Calculated band gaps for crystals that contain aluminium

Calculations with G0W0@PBE in VASP 6.6.1 supplied the band gaps for the 12 crystals that contain aluminium listed here. Before these calculations, the structures were relaxed with a different method, PBE. Mean atomic masses follow from the chemical formulas and are therefore not computed quantities.

```
crystal       structure  mean atomic mass (u)  band gap (eV)
LaYAl2O6          P-3m1                 37.78           5.05
Al3Ga3As2P4        Pmm2                 46.99           1.98
Al2GaInO6            Cm                 33.45           3.99
YAlGaN3              Cm                 37.94           3.50
AlGaInP3           P3m1                 50.74           1.71
LaAlO3             P3m1                 42.78           3.34
Al2GaSb3           P3m1                 81.49           0.90
Al2SbP            P-4m2                 51.67           1.24
AlGaIn2As2P2       Pmm2                 67.27           1.09
Al2InN3            P3m1                 35.13           2.10
TaAlO4            I-4m2                 45.32           3.97
ScAl3B2N6          P3m1                 19.30           3.92
```

Crystals with a higher mean atomic mass tend, on the whole, to have a smaller band gap. The trend fails for TaAlO4 against Al2InN3: TaAlO4 leads in mean atomic mass (45.32 u against 35.13 u), but its band gap is larger (3.97 eV against 2.10 eV).